**Calculated shear modulus and elastic constant C44 for crystals of space group P3m1 that contain carbon**

Here are calculated shear modulus and elastic constant C44 for 9 crystals of space group P3m1 that contain carbon. The calculations were done with SevenNet-l3i5 in SevenNet.

| crystal | shear modulus (GPa) | C44 (GPa) |
|---|---|---|
| Ti3Ta3Al2C4 | 86.87 | 79 |
| Ti3Nb3Al2C4 | 86.61 | 79 |
| Zr4Ta3VC4N4 | 96.53 | 60 |
| Ti3V3Al2C4 | 79.86 | 71 |
| PtSi5SnC5 | 74.01 | 52 |
| K2Pb2CS | 10.35 | 7 |
| TaV2MoCN3 | 119.19 | 100 |
| SiC | 46.03 | 16 |
| Si7Ge4PbC4 | 23.42 | 20 |

On the whole, elastic constant C44 rises with shear modulus in this table, with some exceptions. One case against the trend: for Zr4Ta3VC4N4 the shear modulus is 96.53 GPa and the elastic constant C44 is 60 GPa, for Ti3Nb3Al2C4 the shear modulus is 86.61 GPa and the elastic constant C44 is 79 GPa. The higher shear modulus here comes with the lower elastic constant C44. In the series Ti3V3Al2C4 79.86 GPa, Ti3Nb3Al2C4 86.61 GPa, Ti3Ta3Al2C4 86.87 GPa, only one element changes, moving down its group, and the shear modulus goes up every time. Averaged over the 3 crystals that contain tantalum, the shear modulus is 100.86 GPa, against 53.38 GPa for the rest. Of all entries, TaV2MoCN3 has the highest shear modulus, at 119.19 GPa, and K2Pb2CS has the lowest, at 10.35 GPa.